**Table of band gap, density and lattice parameter a for crystals with the wurtzite structure**

Below are calculated band gap, density and lattice parameter a for 13 crystals with the wurtzite structure. The values come from PBE+D4 calculations run in CP2K.

```
crystal  band gap (eV)  density (g/cm³)   a (Å)
AlN              4.293            3.289  3.1027
AlP              2.069            2.373  3.8482
GaP              1.380            4.136  3.8378
CuI              1.219            5.728  4.2614
CdS              1.173            4.753  4.1512
BP               1.039            3.054  3.1626
AlSb             1.032            4.240  4.3378
CdTe             0.725            5.710  4.6131
InP              0.607            4.698  4.1685
CdSe             0.601            5.495  4.3375
InN              0.000            6.718  3.5690
AuSe             0.000            9.153  4.0200
GaBi             0.000            7.180  4.4863
```

Across the table, the density largely falls as the band gap rises. CuI and InP do not follow this: CuI has the larger band gap (1.219 eV against 0.607 eV), but its density is higher (5.728 g/cm³ against 4.698 g/cm³). The highest density belongs to AuSe and the lowest density to AlP. The 3 crystals that contain aluminium have a mean density of 3.301 g/cm³. For the others, the mean is 5.662 g/cm³. In the series BP 3.054 g/cm³, AlP 2.373 g/cm³, GaP 4.136 g/cm³, InP 4.698 g/cm³, one element moves down its group, but the density does not change in one direction throughout. Band gaps from PBE+D4 typically fall below experimental values.